The 15 crystals that contain cadmium in the table are listed with their Poisson's ratio, bulk modulus, formation energy and Debye temperature. These were obtained from calculations with SevenNet-l3i5 in SevenNet. The calculations leave open whether each of these crystals can be made. Some have so far only been described on paper.

| crystal | Poisson's ratio | bulk modulus (GPa) | formation energy (eV/atom) | elastic Debye temperature (K) |
|---|---|---|---|---|
| Cd4SiSnO8 (P2/m) | 0.36 | 147.3 | -1.453 | 370 |
| Mg4ZnCd2O7 (Cm) | 0.30 | 144.5 | -1.955 | 528 |
| Zn2Cd5O7 (C2/m) | 0.36 | 132.3 | -1.066 | 340 |
| MgZn5Cd2O8 (Pm) | 0.38 | 118.8 | -1.452 | 343 |
| CaCdF4 (C2/m) | 0.34 | 87.6 | -3.106 | 364 |
| CaCdSi2O6 (C2/c) | 0.31 | 74.3 | -2.543 | 403 |
| YCd4SbO4 (P4/mmm) | 0.36 | 69.8 | -1.232 | 230 |
| ZnCd2HgS4 (Amm2) | 0.36 | 55.0 | -0.541 | 205 |
| Cd3HgTeS3 (Cm) | 0.37 | 47.1 | -0.454 | 171 |
| Cd6Te3Se2S (Cm) | 0.35 | 38.6 | -0.532 | 161 |
| MgZn2Cd2Te5 (Imm2) | 0.33 | 37.7 | -0.551 | 176 |
| ZnCdHg2Te4 (I-42m) | 0.33 | 35.9 | -0.320 | 148 |
| Rb2Cd8AsP5 (P2/m) | 0.28 | 30.0 | -0.213 | 195 |
| MgCdPb2Sb4 (I-4) | 0.40 | 29.7 | -0.034 | 109 |
| Rb2Cd8As3P3 (P2/m) | 0.30 | 29.6 | -0.223 | 180 |

In the table, Mg4ZnCd2O7 has the highest Debye temperature, at 528 K, and MgCdPb2Sb4 has the lowest Debye temperature, at 109 K. The formation energy tends to fall as the Debye temperature rises. Rb2Cd8AsP5 and Cd6Te3Se2S run against this tendency. Rb2Cd8AsP5 has the higher Debye temperature, 195 K against 161 K, but its formation energy, -0.213 eV/atom, is higher than the -0.532 eV/atom of Cd6Te3Se2S.